Minimum optical phonon frequency, maximum zone-centre phonon frequency without LO shift and lattice parameter a of crystals with the cubic perovskite structure: calculated values

For 18 crystals with the cubic perovskite structure, the minimum optical phonon frequency, maximum zone-centre phonon frequency without LO shift and lattice parameter a were calculated with PBEsol using VASP 6.6.1, and the values are given below. The values of mean atomic mass were obtained from the formula, not from the calculations.

```json
[
  {"crystal": "KCrH3", "min. optical phonon at Γ (cm⁻¹)": 181.1, "max. phonon at Γ, no LO shift (cm⁻¹)": 1095, "mean atomic mass (u)": 18.82, "a (Å)": 3.85},
  {"crystal": "BaLiH3", "min. optical phonon at Γ (cm⁻¹)": 294.7, "max. phonon at Γ, no LO shift (cm⁻¹)": 928, "mean atomic mass (u)": 29.46, "a (Å)": 3.93},
  {"crystal": "RbMgF3", "min. optical phonon at Γ (cm⁻¹)": 146.3, "max. phonon at Γ, no LO shift (cm⁻¹)": 406, "mean atomic mass (u)": 33.35, "a (Å)": 4.05},
  {"crystal": "LiCdF3", "min. optical phonon at Γ (cm⁻¹)": -227.8, "max. phonon at Γ, no LO shift (cm⁻¹)": 472, "mean atomic mass (u)": 35.27, "a (Å)": 4.35},
  {"crystal": "YTiO3", "min. optical phonon at Γ (cm⁻¹)": -113.3, "max. phonon at Γ, no LO shift (cm⁻¹)": 713, "mean atomic mass (u)": 36.95, "a (Å)": 3.84},
  {"crystal": "InFeO3", "min. optical phonon at Γ (cm⁻¹)": -103.0, "max. phonon at Γ, no LO shift (cm⁻¹)": 621, "mean atomic mass (u)": 43.73, "a (Å)": 3.74},
  {"crystal": "CsSrH3", "min. optical phonon at Γ (cm⁻¹)": 64.8, "max. phonon at Γ, no LO shift (cm⁻¹)": 1060, "mean atomic mass (u)": 44.71, "a (Å)": 4.80},
  {"crystal": "SrNbO3", "min. optical phonon at Γ (cm⁻¹)": 92.8, "max. phonon at Γ, no LO shift (cm⁻¹)": 619, "mean atomic mass (u)": 45.70, "a (Å)": 4.02},
  {"crystal": "MgHfO3", "min. optical phonon at Γ (cm⁻¹)": -251.6, "max. phonon at Γ, no LO shift (cm⁻¹)": 675, "mean atomic mass (u)": 50.16, "a (Å)": 4.04},
  {"crystal": "AlBiO3", "min. optical phonon at Γ (cm⁻¹)": -164.2, "max. phonon at Γ, no LO shift (cm⁻¹)": 705, "mean atomic mass (u)": 56.79, "a (Å)": 3.75},
  {"crystal": "HfGeO3", "min. optical phonon at Γ (cm⁻¹)": -233.4, "max. phonon at Γ, no LO shift (cm⁻¹)": 648, "mean atomic mass (u)": 59.82, "a (Å)": 4.05},
  {"crystal": "CsZnCl3", "min. optical phonon at Γ (cm⁻¹)": 38.9, "max. phonon at Γ, no LO shift (cm⁻¹)": 198, "mean atomic mass (u)": 60.93, "a (Å)": 4.96},
  {"crystal": "RbWO3", "min. optical phonon at Γ (cm⁻¹)": 163.5, "max. phonon at Γ, no LO shift (cm⁻¹)": 565, "mean atomic mass (u)": 63.46, "a (Å)": 3.96},
  {"crystal": "BaZrS3", "min. optical phonon at Γ (cm⁻¹)": -50.0, "max. phonon at Γ, no LO shift (cm⁻¹)": 341, "mean atomic mass (u)": 64.95, "a (Å)": 4.98},
  {"crystal": "MoPbO3", "min. optical phonon at Γ (cm⁻¹)": 46.0, "max. phonon at Γ, no LO shift (cm⁻¹)": 583, "mean atomic mass (u)": 70.23, "a (Å)": 3.97},
  {"crystal": "YAlRh3", "min. optical phonon at Γ (cm⁻¹)": -106.4, "max. phonon at Γ, no LO shift (cm⁻¹)": 526, "mean atomic mass (u)": 84.92, "a (Å)": 4.45},
  {"crystal": "RbCdBr3", "min. optical phonon at Γ (cm⁻¹)": 23.6, "max. phonon at Γ, no LO shift (cm⁻¹)": 163, "mean atomic mass (u)": 87.52, "a (Å)": 5.46},
  {"crystal": "KCdI3", "min. optical phonon at Γ (cm⁻¹)": -37.1, "max. phonon at Γ, no LO shift (cm⁻¹)": 120, "mean atomic mass (u)": 106.44, "a (Å)": 5.87}
]
```

Crystals with a larger lattice parameter a tend to have a lower maximum zone-centre phonon frequency without LO shift. This tendency is not followed by CsSrH3 and RbWO3. Although CsSrH3 has the larger lattice parameter a (4.80 Å, compared with 3.96 Å for RbWO3), its maximum zone-centre phonon frequency without LO shift of 1060 cm⁻¹ is higher than the 565 cm⁻¹ of RbWO3. Among the crystals, 3 contain cadmium. Their mean lattice parameter a is 5.23 Å, against 4.16 Å for the remainder.

Imaginary phonon frequencies are reported as negative values in the table below. Any structure for which such a value is found is not stable in the given form.